## Band gaps of crystals that contain phosphorus

For 16 crystals that contain phosphorus, band gaps were computed at the PBE0@PBE level with GPAW 26.7.0, as listed below. The crystal structures had been relaxed with PBEsol before these calculations. Unlike the other columns, mean atomic mass follows directly from the formula.

| crystal | structure | band gap (eV) | mean atomic mass (u) |
|---|---|---|---|
| Na3P | I4/mmm | 1.911 | 24.99 |
| AlP | wurtzite | 3.327 | 28.98 |
| Al5GaP6 | Cm | 2.881 | 32.54 |
| Al4GaP5 | Cm | 2.888 | 33.25 |
| Cs2PNO6 | Pm | 5.864 | 40.68 |
| CsPTeH2O3 | Cm | 4.470 | 42.69 |
| AlGa2P3 | Cm | 2.841 | 43.23 |
| Ga3P2N | I-4m2 | 1.754 | 47.52 |
| AlGaAsP | P-4m2 | 2.448 | 50.65 |
| Al5InAs4P2 | Pmm2 | 2.509 | 50.95 |
| Al2SbP | P-4m2 | 1.827 | 51.67 |
| BaNa3Sr2P3 | Amm2 | 2.702 | 52.72 |
| Al6Sb3As2P | Cm | 1.768 | 59.00 |
| GaInP2 | Pmn2_1 | 2.513 | 61.62 |
| In3AsP2 | Cc | 1.603 | 80.22 |
| In2AsP | R3m | 1.343 | 83.88 |

The mean atomic mass and the band gap tend to move in opposite directions across the table. The trend breaks for GaInP2 and Ga3P2N. Although the mean atomic mass of GaInP2 is higher, at 61.62 u against 47.52 u, its band gap of 2.513 eV is larger than the 1.754 eV of Ga3P2N. CsPTeH2O3 is another exception. Its mean atomic mass is higher than that of Na3P (42.69 u against 24.99 u), yet its band gap is larger than that of Na3P (4.470 eV against 1.911 eV). Averaged over the 5 crystals that contain arsenic, the band gap is 1.934 eV. The remaining entries average 2.998 eV. Cs2PNO6 has the largest band gap in the table, 5.864 eV, and In2AsP the smallest, 1.343 eV.